**Computed change in volume per atom, gap between filled and empty levels and maximum atomic spin moment of point defects in crystals that contain germanium**

We calculate the change in volume per atom, gap between filled and empty levels and maximum atomic spin moment of 9 point defects in crystals that contain germanium with PBEsol in the unnamed code and collect the values in the table below.

```
crystal	crystal structure	defect	change in volume (%)	gap between filled and empty levels (eV)	max. spin moment of an atom (μB)
SiGe3O8	C2	B-doped, cell of 48 atoms	-3.0	0.35	0.205
GeSnSeS3	P1	Cl-doped, cell of 36 atoms	1.3	0.18	0.143
GeS2	Fdd2	Br-doped, cell of 36 atoms	-5.9	0.38	0.200
GeO2	rutile	12.5% Fe	-0.9	0.48	1.482
Zr3GeO8	I-42m	V-doped, cell of 24 atoms	-3.2	0.57	0.851
YNbGe2O8	I-4	In-doped, cell of 24 atoms	5.5	0.00	0.120
ZrHfSiGeO8	I-4	Ta-doped, cell of 48 atoms	-0.5	0.41	0.388
LiGe2N3	Cmc2_1	C-doped, cell of 36 atoms	0.9	0.58	0.401
SiGeN2O	P2_1	Al-doped, cell of 30 atoms	2.2	0.03	0.143
```

In-doped YNbGe2O8 shows the smallest maximum atomic spin moment, 0.120 μB, and GeO2 with 12.5% Fe the largest, 1.482 μB. The table shows a tendency for the gap between filled and empty levels to increase with the maximum atomic spin moment. Compare GeO2 with 12.5% Fe with C-doped LiGe2N3: GeO2 with 12.5% Fe has the larger maximum atomic spin moment (1.482 μB versus 0.401 μB) but the smaller gap between filled and empty levels (0.48 eV versus 0.58 eV).